Each row of the table is one of 16 crystals of space group R-3m, and the columns give the Debye temperature and shear modulus. These values were obtained by calculation with PET-OMat-S in UPET 0.3.1.

| crystal | elastic Debye temperature (K) | shear modulus (GPa) |
|---|---|---|
| LuTlSe2 | 188.3 | 24 |
| YTlSe2 | 204.0 | 23 |
| Tl4C3 | 204.2 | 28 |
| Li4GaBSb2 | 224.5 | 13 |
| LiScTe2 | 236.1 | 22 |
| Cs2ZrZn3F12 | 274.1 | 19 |
| Al2Cu5Rh | 292.9 | 32 |
| Mg6SbAs3 | 325.6 | 27 |
| FeW3 | 353.7 | 115 |
| Ti3Co4Cu | 354.8 | 44 |
| GdInN2 | 370.2 | 64 |
| MgAl3Si8 | 431.2 | 29 |
| TiNiSi4 | 533.9 | 64 |
| Zr2Nb2WC5 | 630.5 | 163 |
| TaB2 | 638.7 | 198 |
| GaAlN2 | 822.8 | 155 |

Scanning the shear modulus column, you will find the largest value for TaB2, at 198 GPa, and the smallest for Li4GaBSb2, at 13 GPa. A crystal with a higher shear modulus will, more often than not, also have a higher Debye temperature. Not every pair follows this rule. LuTlSe2 has a higher shear modulus than Li4GaBSb2 (24 GPa against 13 GPa), yet its Debye temperature is lower: 188.3 K against 224.5 K.